### Ionisation energy, band gap and electron affinity for films with (110) faces that contain oxygen

For 9 films with (110) faces that contain oxygen, the table gives the ionisation energy, band gap and electron affinity, as calculated with PBE in CP2K 2026.2. The crystal structures were relaxed beforehand with PBEsol.

```
crystal        crystal structure    film  ionisation energy (eV)  band gap (eV)  electron affinity (eV)
TiO2(110)               I4_1/amd   4.0 Å                   5.985          1.897                   4.088
HfTiO4(110)               I4_1md   4.7 Å                   7.831          3.862                   3.968
NbGaO4(110)                 C2/m  10.8 Å                   7.248          3.363                   3.885
SnSiO4(110)               C222_1   5.1 Å                   8.480          2.640                   5.840
SiGeO4(110)               I4_1md   6.5 Å                   8.463          3.009                   5.454
Y2Si2O7(110)                C2/m  10.7 Å                   6.308          4.324                   1.984
Mg3Zn2O5(110)             I4/mmm   8.5 Å                   4.932          2.140                   2.792
V2Cd2O7(110)                C2/m  10.9 Å                   7.195          2.654                   4.541
ScTaO4(110)               I4_1md   7.1 Å                   7.693          3.463                   4.230
```

Of all entries, SnSiO4(110) has the highest ionisation energy and Mg3Zn2O5(110) the lowest: 8.480 eV and 4.932 eV. In most cases, the crystal with the larger electron affinity also has the higher ionisation energy. V2Cd2O7(110) and HfTiO4(110) go against this. V2Cd2O7(110) has the larger electron affinity (4.541 eV against 3.968 eV), yet its ionisation energy is lower: 7.195 eV against 7.831 eV. Likewise, TiO2(110) has a larger electron affinity than NbGaO4(110) (4.088 eV compared with 3.885 eV), whereas its ionisation energy is lower (5.985 eV compared with 7.248 eV).